For 10 antimony-doped crystals that contain germanium, the substitution energy, distance to the site's neighbours and change in volume per atom were calculated with PET-OMAD-S using UPET 0.3.1. The results are tabulated below.

| crystal | crystal structure | defect | substitution energy (eV) | mean distance to neighbours (Å) | change in volume (%) |
|---|---|---|---|---|---|
| W5Si6Ge4 | Cm | Sb-doped, cell of 30 atoms | 1.5 | 2.7268 | 1.7 |
| RuGe | P2_13 | Sb-doped, cell of 32 atoms | 0.9 | 2.8416 | 1.5 |
| Si3Ge2 | Cm | Sb-doped, cell of 30 atoms | 0.8 | 2.5929 | 2.1 |
| SiGe | Imm2 | Sb-doped, −1% biaxial strain in the (001) plane, cell of 32 atoms | 0.8 | 2.5922 | 1.0 |
| SiGe3 | R3m | Sb-doped, cell of 28 atoms | 0.7 | 2.6061 | 2.0 |
| PdPtSiGe | P2_1/m | Sb-doped, cell of 32 atoms | 0.7 | 2.7647 | 1.7 |
| YAl2Ge2 | P-3m1 | Sb-doped, cell of 30 atoms | 0.7 | 2.7119 | 2.0 |
| Ti2SiGe | C2/m | Sb-doped, cell of 28 atoms | 0.6 | 2.9223 | 3.3 |
| Ge3Sn | P3m1 | Sb-doped, cell of 36 atoms | 0.3 | 2.6959 | 1.7 |
| Si2Ge5Sn | P3m1 | Sb-doped, cell of 32 atoms | 0.3 | 2.6350 | 0.3 |

In this set, the change in volume per atom did not follow the substitution energy in any clear way.

Defect energies were given for neutral defects, with atoms exchanged against the pure elements.